Calculations with LDA in the unnamed plane-wave code gave elastic constant C44, elastic constant C13 and band gap for 9 crystals of space group R-3m. The results are listed below.

| crystal | C44 (GPa) | C13 (GPa) | band gap (eV) |
|---|---|---|---|
| Zr5Si2C3 | 141 | 115 | 0.0 |
| Cu4Pt | 59 | 131 | 0.0 |
| AuPt | 34 | 196 | 0.0 |
| Tl4C3 | 27 | 46 | 0.0 |
| Li2BrCl | 24 | 20 | 5.1 |
| Na2BrCl | 21 | 21 | 4.2 |
| Ag2BrCl | 17 | 62 | 0.4 |
| Cu2BrCl | 15 | 72 | 0.2 |
| MgCl2 | 6 | 9 | 5.4 |

Split the table by whether the crystals contain chlorine. The 5 that do have a mean band gap of 3.1 eV. The others have a mean of 0.0 eV. A larger band gap mostly goes with a lower elastic constant C13. Compare Cu2BrCl and Tl4C3. For Cu2BrCl, the band gap is 0.2 eV, for Tl4C3 it is 0.0 eV. So the band gap of Cu2BrCl is larger. But the elastic constant C13 of Cu2BrCl, 72 GPa, is higher than that of Tl4C3, 46 GPa.